# Point defects in crystals that contain iron and their change in volume per atom and distance to the site's neighbours

The table below lists change in volume per atom and distance to the site's neighbours for 12 point defects in crystals that contain iron, all calculated with PET-OMat-S in UPET 0.3.1.

| crystal | crystal structure | defect | change in volume (%) | mean distance to neighbours (Å) |
|---|---|---|---|---|
| Ga4FeAgSe8 | C2 | Bi-doped, cell of 28 atoms | 2.019 | 2.790 |
| Ga4FeCo3 | P4/mmm | Hg-doped, cell of 32 atoms | 3.902 | 2.702 |
| FePd | R-3m | 6.25% Ni | -1.143 | 2.648 |
| TiFe2Sn | Heusler | 12.5% Nb | 0.611 | 2.628 |
| Fe | bcc | Sc-doped, cell of 32 atoms | 1.990 | 2.557 |
| Fe5Ni3 | C222 | 20% Zn, +2% biaxial strain in the (001) plane | 1.389 | 2.547 |
| Fe3NiB2 | Cmcm | Zn-doped, cell of 24 atoms | 1.226 | 2.528 |
| Fe2Ni | I4/mmm | 5.56% Cr, −2% biaxial strain in the (001) plane | 0.083 | 2.521 |
| FeSe | NiAs type | 25% As | -3.511 | 2.510 |
| FeCo2Si | Heusler | Ga-doped, cell of 32 atoms | 0.776 | 2.493 |
| AlFeBi2O6 | R3 | Zn-doped, cell of 40 atoms | 0.593 | 2.142 |
| FeB4 | Pnnm | 6.25% P | 5.112 | 1.888 |

Sorting the table by distance to the site's neighbours does not bring the changes in volume per atom into any clear order. Of the crystals listed, Bi-doped Ga4FeAgSe8 has the largest distance to the site's neighbours, 2.790 Å, and FeB4 with 6.25% P the smallest, 1.888 Å. Similar distance to the site's neighbours does not imply similar change in volume per atom: Fe2Ni with 5.56% Cr (2.521 Å, 0.083 %) and FeSe with 25% As (2.510 Å, -3.511 %) show this.